A table of band gaps for crystals of space group C2 that contain phosphorus

We start with 10 crystals of space group C2 that contain phosphorus. Their band gaps were calculated with HSE06@PBE in GPAW 26.7.0, and the table shows the results. Keep in mind that a different method, r2SCAN, was used to relax the crystal structures before these calculations were done. The mean atomic mass was not obtained from the calculations but simply worked out from each formula.

```
crystal     band gap (eV)  mean atomic mass (u)
Ga2In3P5              1.7                    64
In5As2P3              0.8                    82
KInP2S7               3.1                    40
Al2Ga3InP6            2.3                    47
AlGa2P3               2.3                    43
Al5As2P3              2.2                    38
B5As2P3               1.9                    30
Ga6Sb2AsP3            1.1                    69
Al8Sb4As3P            1.8                    60
Ga5As2P3              2.1                    59
```

The band gap ranges from 0.8 eV for In5As2P3 up to 3.1 eV for KInP2S7. A larger band gap and a lower mean atomic mass tend to go together in these crystals, even if not every crystal fits the pattern.

Look at Al2Ga3InP6 and B5As2P3 to see that the rule is not strict: Al2Ga3InP6 has a larger band gap (2.3 eV against 1.9 eV), but a higher mean atomic mass (47 u against 30 u). It helps to split the table in two. Of the crystals, 6 contain arsenic, and their mean band gap is 1.7 eV, whereas the other crystals have a mean of 2.4 eV. The series B5As2P3 1.9 eV, Al5As2P3 2.2 eV, Ga5As2P3 2.1 eV, In5As2P3 0.8 eV shows no steady group trend: as the element that changes moves down its group, the band gap goes up at some steps and down at others.